**Table of Poisson's ratio, volume per atom, density and Young's modulus for crystals that contain cadmium**

11 crystals that contain cadmium listed. Their Poisson's ratio, volume per atom, density and Young's modulus were calculated with PET-OMat-S, run in UPET.

| crystal | structure | Poisson's ratio | volume per atom (Å³) | density (g/cm³) | Young's modulus (GPa) |
|---|---|---|---|---|---|
| MgZnCd2S4 | Cm | 0.335 | 23.84 | 3.854 | 55.6 |
| Mg2Cd3TeSe4 | Cm | 0.340 | 29.96 | 4.596 | 40.5 |
| Mg3Zn5Cd2Te10 | Pm | 0.311 | 32.36 | 4.876 | 42.8 |
| Cd4TeS3 | Pmm2 | 0.346 | 28.44 | 4.915 | 43.5 |
| ZnCd2HgS4 | Pc | 0.336 | 24.71 | 5.200 | 53.9 |
| CdSnAs2 | P-4m2 | 0.314 | 29.57 | 5.349 | 48.5 |
| ZnCd2Te2Se | Imm2 | 0.317 | 31.78 | 5.437 | 44.1 |
| In2CdSe4 | spinel | 0.372 | 27.74 | 5.626 | 39.1 |
| CdHgS2 | P3m1 | 0.356 | 26.59 | 5.888 | 44.5 |
| Zn5CdW2N8 | P1 | 0.315 | 13.09 | 7.285 | 145.6 |
| ZnCdBi4 | F222 | 0.370 | 33.91 | 8.274 | 21.0 |

Where the Young's modulus is higher, the volume per atom is mostly smaller. Compare ZnCd2Te2Se and In2CdSe4. ZnCd2Te2Se has the higher Young's modulus, 44.1 GPa against 39.1 GPa. But its volume per atom is larger, 31.78 Å³ against 27.74 Å³. The Young's modulus of Zn5CdW2N8 is the highest here, 145.6 GPa. That of ZnCdBi4 is the lowest, 21.0 GPa.